# Band gap and formation energy in a set of crystals that contain sodium

I calculated the band gap and formation energy of 16 crystals that contain sodium with PBE in CP2K and list the results in the table below. The mean atomic mass is taken from the formula of each crystal and does not come from the computations.

| crystal | structure | mean atomic mass (u) | band gap (eV) | formation energy (eV/atom) |
|---|---|---|---|---|
| NaAgS | I4/mmm | 54 | 1.790 | −0.62 |
| NaCoO2 | R3m | 28 | 0.881 | −1.27 |
| NaGaBiI | P6_3mc | 107 | 0.000 | −0.02 |
| Na2MnCl4 | Pbam | 35 | 2.357 | −1.63 |
| Na2TaNbP4 | C2/m | 55 | 0.000 | −0.53 |
| NaLaHf2O6 | P4/mmm | 61 | 3.576 | −3.30 |
| Na2BiSbSeS3 | Imm2 | 69 | 0.291 | −0.66 |
| NaNbAl2O6 | P4mm | 27 | 0.278 | −2.32 |
| Na3YZnSe4 | P-43m | 60 | 1.386 | −0.96 |
| NaPb | CsCl type | 115 | 0.000 | −0.12 |
| Na3Sc3Ag6As4P2 | P321 | 67 | 0.000 | −0.57 |
| NaAl2P | P6_222 | 27 | 0.000 | −0.09 |
| NaTi2BiO6 | R3 | 42 | 2.798 | −2.41 |
| NaMgSb | P4/nmm | 56 | 0.927 | −0.50 |
| Na2TaNbO6 | P4/m | 42 | 1.870 | −2.60 |
| Na2TaNbAs4 | C2/m | 77 | 0.000 | −0.40 |

I find a mean band gap of 1.881 eV for the 5 crystals that contain oxygen, and of 0.614 eV for all others. I observe a tendency for the band gap to decrease as the formation energy increases, with some exceptions. Compare NaAgS and NaNbAl2O6. The formation energy of NaAgS is higher (−0.62 eV/atom against −2.32 eV/atom), but its band gap is larger (1.790 eV against 0.278 eV), contrary to the tendency.